## Table of calculated mean nearest-neighbour distance, density of states near the Fermi level and density: crystals of space group P4mm

This memo collects calculated mean nearest-neighbour distance, density of states near the Fermi level and density for 7 crystals of space group P4mm. The calculations were run with PBEsol in SIESTA 5.4.2.

| crystal | mean nearest-neighbour distance (Å) | DOS within 0.2 eV of the Fermi level (states/eV per atom) | density (g/cm³) |
|---|---|---|---|
| ScNiO3 | 1.905 | 0.296 | 4.857 |
| Mg2Co3Ni3C2 | 2.019 | 0.669 | 6.688 |
| Li2Fe2AsP | 2.362 | 0.572 | 4.723 |
| LiLaCu4Ge4 | 2.535 | 0.432 | 6.677 |
| AlAg2Pt2As | 2.562 | 0.545 | 11.579 |
| LiLaAu4Ge4 | 2.669 | 0.422 | 9.872 |
| LiLaAg4Ge4 | 2.694 | 0.441 | 7.014 |

The density and the mean nearest-neighbour distance mostly move in the same direction. A crystal with a higher density usually also has a larger mean nearest-neighbour distance. One exception: AlAg2Pt2As has a higher density than LiLaAg4Ge4 (11.579 g/cm³ against 7.014 g/cm³), while the mean nearest-neighbour distance of AlAg2Pt2As is smaller (2.562 Å against 2.694 Å).

Moving one element down its group does not change the mean nearest-neighbour distance in one direction here: LiLaCu4Ge4 2.535 Å, LiLaAg4Ge4 2.694 Å, LiLaAu4Ge4 2.669 Å. The mean nearest-neighbour distance ranges from 1.905 Å for ScNiO3 to 2.694 Å for LiLaAg4Ge4.